Results: effective hole mass and lattice parameter a for crystals of space group P4mm

I used VASP with r2SCAN+rVV10 to calculate the effective hole mass and lattice parameter a of the 10 crystals of space group P4mm in this table.

| crystal | hole mass (mₑ) | a (Å) |
|---|---|---|
| ZnSn3O4 | 0.827 | 3.8230 |
| MgSn5S6 | 0.576 | 4.8646 |
| Na2Cu2TeSe | 0.325 | 4.1864 |
| Zn2GeSn3O6 | 0.834 | 3.8167 |
| Bi2BrClO2 | 1.324 | 3.9086 |
| MgSnS2 | 0.761 | 4.8834 |
| MgCdSn2O4 | 0.619 | 3.9212 |
| MgSnO2 | 1.602 | 3.8081 |
| ZnPb3O4 | 1.524 | 3.9712 |
| GeSnS2 | 0.304 | 4.6962 |

- I get the largest effective hole mass for MgSnO2, at 1.602 mₑ, and the smallest effective hole mass for GeSnS2, at 0.304 mₑ.
- Sorting by lattice parameter a roughly reverses the order by effective hole mass, since larger lattice parameters a tend to come with smaller effective hole masses.
- I note MgSnS2 against Na2Cu2TeSe as an exception: the lattice parameter a is 4.8834 Å vs. 4.1864 Å, so the lattice parameter a of MgSnS2 is larger, while its effective hole mass, 0.761 mₑ, is larger than the 0.325 mₑ I get for Na2Cu2TeSe.
- Zn2GeSn3O6 and MgSnO2 have nearly the same lattice parameter a (3.8167 Å and 3.8081 Å) but clearly different effective hole masses: 0.834 mₑ and 1.602 mₑ.